# Computed values: formation energy, density and mean nearest-neighbour distance of crystals that contain silicon

This table holds calculated formation energy, density and mean nearest-neighbour distance for 11 crystals that contain silicon. The method was PET-OMat-S, run in UPET 0.3.1.

<table>
<tr><th>crystal</th><th>formation energy (eV/atom)</th><th>density (g/cm³)</th><th>mean nearest-neighbour distance (Å)</th></tr>
<tr><td>Hf2TaSi2Ge4 (C222)</td><td>−0.380</td><td>9.71</td><td>2.662</td></tr>
<tr><td>Co3NiPtSi5 (P4mm)</td><td>−0.328</td><td>8.15</td><td>2.444</td></tr>
<tr><td>MgIn2Si2 (P4mm)</td><td>0.358</td><td>3.97</td><td>2.714</td></tr>
<tr><td>SiC (Pnnm)</td><td>0.082</td><td>3.03</td><td>1.751</td></tr>
<tr><td>CoPd2RuSi8 (R-3m)</td><td>−0.312</td><td>5.50</td><td>2.394</td></tr>
<tr><td>TiTaSi4 (P2_1/m)</td><td>−0.436</td><td>6.42</td><td>2.517</td></tr>
<tr><td>VNiSi (half-Heusler)</td><td>−0.356</td><td>5.59</td><td>2.368</td></tr>
<tr><td>Rb2PtSi2 (P-3m1)</td><td>−0.047</td><td>3.36</td><td>2.724</td></tr>
<tr><td>SmPtSi3 (I4mm)</td><td>−0.772</td><td>8.00</td><td>2.552</td></tr>
<tr><td>Si3Sn (R3m)</td><td>0.143</td><td>3.52</td><td>2.427</td></tr>
<tr><td>Pd4Pt2SiGe2 (Pm)</td><td>−0.548</td><td>11.93</td><td>2.508</td></tr>
</table>

For Pd4Pt2SiGe2, the density is 11.93 g/cm³. No other crystal here reaches that. At the other end stands SiC, with 3.03 g/cm³. In most pairs of crystals, the one with the higher density has the lower formation energy. Hf2TaSi2Ge4 is an exception. Its density is higher than that of SmPtSi3, 9.71 g/cm³ against 8.00 g/cm³. Yet its formation energy is higher, −0.380 eV/atom against −0.772 eV/atom.

Some of these crystals exist only on paper. Calculations of this kind do not show which can be made.